## Computed refractive index at 193 nm and reflectance at 589 nm of crystals of four elements

In VASP, we ran r2SCAN (shifted to the DD-PBE0 gap) calculations on 6 crystals of four elements. The table holds the resulting refractive index at 193 nm and reflectance at 589 nm.

```
crystal	structure	refractive index at 193 nm	reflectance at 589 nm (%)
ZrGe2SnO6	P4/mmm	1.292	21
Sr2ZrSnO6	P4/mmm	2.388	10
Zn4SiGeO8	I-4	1.899	7
ZrSnPb2O6	P4/mmm	2.611	17
SrCaZr2O6	P4/mmm	2.695	11
SrCaSn2O6	P4/mmm	2.120	9
```

The refractive index at 193 nm and the reflectance at 589 nm vary here without any evident relation to each other. If you split the table into the 3 crystals that contain strontium and the rest, the mean refractive index at 193 nm is 2.401 for the first group and 1.934 for the second.